### Crystals of space group P312: lattice parameter a, formation energy, density and band gap

We calculate the lattice parameter a, formation energy, density and band gap of 7 crystals of space group P312. We use r2SCAN+rVV10 and run the calculations in the unnamed plane-wave code. The table below shows the results.

| crystal | a (Å) | formation energy (eV/atom) | density (g/cm³) | band gap (eV) |
|---|---|---|---|---|
| KNaMnCl6 | 6.67 | -1.656 | 2.2 | 1.70 |
| KMnAgCl6 | 6.65 | -1.324 | 2.9 | 0.52 |
| KLiMnCl6 | 6.25 | -1.663 | 2.3 | 1.71 |
| KMnCuCl6 | 6.24 | -1.349 | 2.7 | 0.00 |
| SrBiSbO6 | 5.42 | -1.838 | 6.3 | 2.29 |
| SrMnTeO6 | 5.07 | -2.109 | 5.1 | 2.29 |
| SrMnWO6 | 5.06 | -2.592 | 5.9 | 2.48 |

SrMnWO6 shows the smallest lattice parameter a, 5.06 Å. KNaMnCl6 shows the largest, 6.67 Å. As a rule, a higher formation energy comes with a larger lattice parameter a. The rule is a tendency, not a law.

An exception is KMnAgCl6 against KNaMnCl6: KMnAgCl6 has the higher formation energy of the two (-1.324 eV/atom against -1.656 eV/atom), yet its lattice parameter a of 6.65 Å is smaller than that of KNaMnCl6 (6.67 Å). Group the crystals. Those that contain potassium (4 of them) average 6.45 Å in lattice parameter a. The remaining ones average 5.18 Å.